The table below contains 9 point defects in crystals that contain tellurium. For each of them it gives the distance to the site's neighbours and change in volume per atom, which were calculated with MACE-MPA-0 using MACE.

```
crystal	crystal structure	defect	mean distance to neighbours (Å)	change in volume (%)
Li2ZrTeO6	R3	Mn-doped, cell of 40 atoms	2.1125	2.4
Zn5TeSe2S2	Imm2	P-doped, cell of 30 atoms	2.3142	-0.6
Ga2TeS2	I4_1md	Ge-doped, cell of 30 atoms	2.3954	-0.8
CdHg3Te4	P-43m	6.25% As	2.6311	-1.8
Mg6TeSe3S2	P3m1	Cl-doped, cell of 36 atoms	2.8117	0.7
GeSnTeS	R3m	N-doped, cell of 28 atoms	2.8610	-1.0
Ge2TeSe	Cm	11.1% Bi, −1% biaxial strain in the (010) plane	2.9536	0.4
Ag3BiTe4	C2/m	Sb-doped, cell of 24 atoms	3.0341	-0.2
Mg2Zn3Te5	R3m	Bi-doped, cell of 30 atoms	3.1209	2.6
```

The distance to the site's neighbours ranges from 2.1125 Å for Mn-doped Li2ZrTeO6 to 3.1209 Å for Bi-doped Mg2Zn3Te5. In this table, the distance to the site's neighbours and the change in volume per atom show no clear relation to each other.